**Crystals that contain copper compared by maximum atomic spin moments**

For 10 crystals that contain copper, we calculated maximum atomic spin moments with TPSS, using VASP 6.6.1. The results are given in the following table. Before these calculations, all structures were relaxed with PBE. Only the mean atomic mass is not a calculated quantity here. It is fixed by the formula.

| crystal | max. spin moment of an atom (μB) | mean atomic mass (u) |
|---|---|---|
| Na2CuO2 (Immm) | 0.535 | 28.3 |
| MgCuO2 (Pm) | 0.607 | 30.0 |
| CuSnO3 (R-3) | 0.613 | 46.1 |
| BaSrCuWO6 (I-4) | 0.628 | 56.8 |
| Sr2CuWO6 (I4/m) | 0.643 | 51.9 |
| CoCu3 (Cu3Au type) | 1.537 | 62.4 |
| Co3Cu (Cu3Au type) | 1.732 | 60.1 |
| CoCu (P4/mmm) | 1.737 | 61.2 |
| CoCuAg2 (R3m) | 1.820 | 84.6 |
| PrCuO2 (R-3m) | 1.904 | 59.1 |

The maximum atomic spin moment and the mean atomic mass tend to rise together: a larger maximum atomic spin moment usually comes with a higher mean atomic mass. Against this trend, PrCuO2 has a larger maximum atomic spin moment than CoCu3 (1.904 μB versus 1.537 μB), and still the mean atomic mass of PrCuO2 is lower: 59.1 u against 62.4 u. The largest maximum atomic spin moment in the table belongs to PrCuO2, at 1.904 μB, and the smallest to Na2CuO2, at 0.535 μB.